Each of the 9 crystals of three elements below is given with its Young's modulus, bulk modulus and mean nearest-neighbour distance. These were calculated with PBEsol in the unnamed plane-wave code.

```
crystal   structure  Young's modulus (GPa)  bulk modulus (GPa)  mean nearest-neighbour distance (Å)
Ta2MoN3       P-62m                  375.2                 333                               2.0513
TiW2B6         R-3m                  462.0                 303                               1.9387
TaCo2Mo        Cmmm                  228.5                 261                               2.6238
MgTiN2         P3m1                   93.2                 188                               2.0172
TiTaGe        P-62m                  227.1                 182                               2.5867
TaW2Ge6        C222                  287.4                 181                               2.6274
Ni3PtAs8        R-3                  184.1                 137                               2.3777
BaAgAs     P6_3/mmc                   81.2                  52                               2.9055
TiSiO4       Pmc2_1                   45.6                  15                               1.6805
```

Sorting these crystals by mean nearest-neighbour distance gives no clear order in bulk modulus. BaAgAs has the largest mean nearest-neighbour distance in the table, 2.9055 Å. TiSiO4 has the smallest mean nearest-neighbour distance, 1.6805 Å. Ta2MoN3 and MgTiN2 nearly match in mean nearest-neighbour distance, at 2.0513 Å and 2.0172 Å. They differ clearly in bulk modulus, at 333 GPa and 188 GPa.